**Data set on crystals of space group P1 that contain selenium, with effective electron mass, lattice parameter a and lattice parameter b**

The table lists effective electron mass, lattice parameter a and lattice parameter b for 7 crystals of space group P1 that contain selenium, all calculated with r2SCAN+D3(BJ) in the unnamed code.

```
crystal       electron mass (mₑ)   a (Å)  b (Å)
GaIn2Se3                     0.1  6.8086   6.81
GeSn3Se2S6                   0.3  6.3674   6.46
Zr4Se3S5                     0.7  6.2100   6.43
Ge3SnSe2S6                   0.5  6.1391   6.23
GaAg2BSe3S                   0.2  5.6957   5.89
GaAg2BSeS3                   0.2  5.5649   5.75
BeCu2GeTeSe3                 0.2  5.5595   5.60
```

Ranking the crystals by lattice parameter a and by lattice parameter b gave the same sequence in every place. Of the crystals listed, GaIn2Se3 had the largest lattice parameter a, 6.8086 Å, and BeCu2GeTeSe3 the smallest lattice parameter a, 5.5595 Å.

Whether every crystal listed here can actually be made was not established by these calculations. Some are known only as calculated structures.